# Calculated minimum direct gap, surface energy and ionisation energy of films that contain phosphorus

This table gives calculated values of the minimum direct gap, surface energy and ionisation energy for 8 films that contain phosphorus. The calculations used PBE as implemented in VASP 6.6.1.

```
crystal            crystal structure   film  minimum direct gap (eV)  surface energy (J/m²)  ionisation energy (eV)
AlGa4P5(010)                    Imm2  9.7 Å                      1.6                  0.753                     5.4
BaMg2P2(11-20)                 P-3m1  6.6 Å                      1.1                  0.750                     3.8
Al4GaP5(100)                   I-4m2  3.9 Å                      2.3                  0.679                     6.0
Al2AsP(010)                       Cm  4.0 Å                      2.2                  0.625                     5.8
Al3Ga2AsP4(11-20)                R3m  3.9 Å                      2.1                  0.611                     5.8
GaInAsP(010)                      Cm  8.3 Å                      1.2                  0.526                     5.1
Ga3InP4(11-20)                  P3m1  4.0 Å                      2.0                  0.464                     5.7
Na2InCuP2(001)                 P-4m2  7.1 Å                      0.2                  0.240                     2.2
```

Of the crystals in the table, Al4GaP5(100) has the largest minimum direct gap at 2.3 eV, and Na2InCuP2(001) has the smallest, at 0.2 eV. Crystals with a higher ionisation energy tend to have a larger minimum direct gap as well. Grouping the table shows a mean minimum direct gap of 2.0 eV among the 4 crystals that contain aluminium and of 1.1 eV among the remainder.